# Computed minimum direct gaps of crystals that contain aluminium

The table below lists the minimum direct gaps of 12 crystals that contain aluminium, calculated with HSE06@PBE in GPAW 26.7.0. The structures used here come from an earlier relaxation with LDA, not with the method of the present calculations. The mean atomic mass in the table is not a result of the calculations. It follows directly from the chemical formula.

```
crystal	structure	mean atomic mass (u)	minimum direct gap (eV)
Al3In3As5P	P3m1	69.25	1.4
YAlGa2As4	Pm	69.38	1.5
Al2AsP	P-4m2	39.96	2.1
NbAlPb2O6	P4/mmm	63.03	2.3
Al4GaInN6	P3m1	31.38	2.7
Al5InN6	P3m1	27.81	2.8
Al6As5P	P3m1	47.29	2.9
YAlGa2N4	Pm	38.92	3.4
AlIn3O6	R3	46.74	3.6
AlAgH2CO5	Imma	22.89	4.7
YAl3O6	R3	26.58	7.1
Al2O3	R-3	20.39	8.0
```

As a tendency, a crystal with a larger minimum direct gap has a lower mean atomic mass. Not every pair fits. Take AlIn3O6 (minimum direct gap 3.6 eV, mean atomic mass 46.74 u) and Al4GaInN6 (minimum direct gap 2.7 eV, mean atomic mass 31.38 u): AlIn3O6 has the larger minimum direct gap, yet its mean atomic mass is higher. The minimum direct gap ranges from 1.4 eV for Al3In3As5P to 8.0 eV for Al2O3. If you split the table into the 5 crystals that contain oxygen and the rest, the mean minimum direct gap is 5.1 eV for the first group and 2.4 eV for the second.